Calculations with PBEsol in VASP gave the electron affinity, band gap and ionisation energy for 14 films with (11-20) faces, which are tabulated below.

| crystal | crystal structure | film | electron affinity (eV) | band gap (eV) | ionisation energy (eV) |
|---|---|---|---|---|---|
| HfSiC2(11-20) | P3m1 | 6.7 Å | 2.67 | 1.19 | 3.86 |
| Al3In2B5N10(11-20) | – | 7 Å, In at the surface | 3.44 | 0.68 | 4.12 |
| TiSiC2(11-20) | P6_3mc | 6.3 Å | 3.53 | 0.70 | 4.23 |
| GeSn2C(11-20) | R3m | 3.9 Å | 4.09 | 0.51 | 4.60 |
| AlGaAsN(11-20) | P3m1 | 8.8 Å | 4.15 | 0.46 | 4.61 |
| SnPb4Se5(11-20) | R-3m | 4.3 Å | 3.34 | 1.32 | 4.66 |
| Si5Ge(11-20) | P3m1 | 7.7 Å, H-capped | 3.57 | 1.10 | 4.66 |
| Ga2InAs2P(11-20) | P3m1 | 6.1 Å | 4.79 | 0.35 | 5.14 |
| Cs2NaBr3(11-20) | P-3m1 | 7.1 Å | 1.67 | 3.66 | 5.33 |
| Al2SbAs(11-20) | R3m | 4.2 Å | 3.78 | 1.62 | 5.40 |
| GaIn3P4(11-20) | R3m | 4.1 Å | 3.71 | 1.74 | 5.46 |
| GaAlAs2(11-20) | P3m1 | 4.0 Å | 3.79 | 1.86 | 5.66 |
| Mg5SeS4(11-20) | R3m | 6.0 Å | 3.12 | 2.86 | 5.98 |
| LiNbO3(11-20) | R-3 | 10.4 Å | 3.39 | 3.71 | 7.10 |

The calculations placed LiNbO3(11-20) at the top of the range in ionisation energy, with 7.10 eV, and HfSiC2(11-20) at the bottom, with 3.86 eV. Crystals with a higher ionisation energy mostly showed a larger band gap as well. Against this tendency, the ionisation energy of Ga2InAs2P(11-20) (5.14 eV) exceeded that of HfSiC2(11-20) (3.86 eV), while the band gap of Ga2InAs2P(11-20), at 0.35 eV, was smaller than that of HfSiC2(11-20), at 1.19 eV. The crystals Cs2NaBr3(11-20) and Al2SbAs(11-20) had nearly the same ionisation energy (5.33 eV and 5.40 eV) but clearly different values of band gap (3.66 eV and 1.62 eV).